We calculate the volume per atom, formation energy and density of 13 crystals that contain zirconium with MACE-MPA-0, running MACE 0.3.16, and collect the results in this table. The formula alone fixes the mean atomic mass, so this column is not a calculated result.

```
crystal             structure  volume per atom (Å³)  formation energy (eV/atom)  mean atomic mass (u)  density (g/cm³)
ZrPd3Si2Ge2                Pm                  16.7                      -0.438                    76            7.585
ZrFe6Si5Ge              P-6m2                  12.5                      -0.443                    49            6.508
ZrIr2             cubic Laves                  17.1                      -0.684                   159           15.441
ZrHf2C3                  P2/m                  12.8                      -0.974                    81           10.479
Zr4AlN3              P6_3/mmc                  14.4                      -1.390                    54            6.258
ZrSO                    I-4m2                  19.3                      -2.027                    46            3.999
ZrSnO3       cubic perovskite                  14.7                      -2.410                    52            5.832
Zr2SiGeO8               I-4m2                  11.8                      -2.966                    34            4.821
Zr2HfGeO8                Amm2                  11.4                      -3.007                    47            6.835
ZrHfTaO6                P-3m1                  10.9                      -3.241                    61            9.259
Zr2TiO6                  Immm                  10.8                      -3.253                    36            5.585
Zr3TiO8                  Pmm2                  11.5                      -3.359                    37            5.399
Sr2Zr7O16                 R-3                  13.2                      -3.480                    43            5.387
```

Crystals with a higher density mostly have a higher mean atomic mass as well. The tendency does not hold for Zr2TiO6 and ZrSO. Although Zr2TiO6 has a higher density (5.585 g/cm³, against 3.999 g/cm³ for ZrSO), its mean atomic mass of 36 u is lower than the 46 u of ZrSO. More room per atom explains why ZrSO falls below Zr2TiO6 in density even with heavier atoms: the volume per atom is 19.3 Å³ for ZrSO and 10.8 Å³ for Zr2TiO6. Averaged over the 8 crystals that contain oxygen, the density comes to 5.890 g/cm³. The other crystals give a mean of 9.254 g/cm³.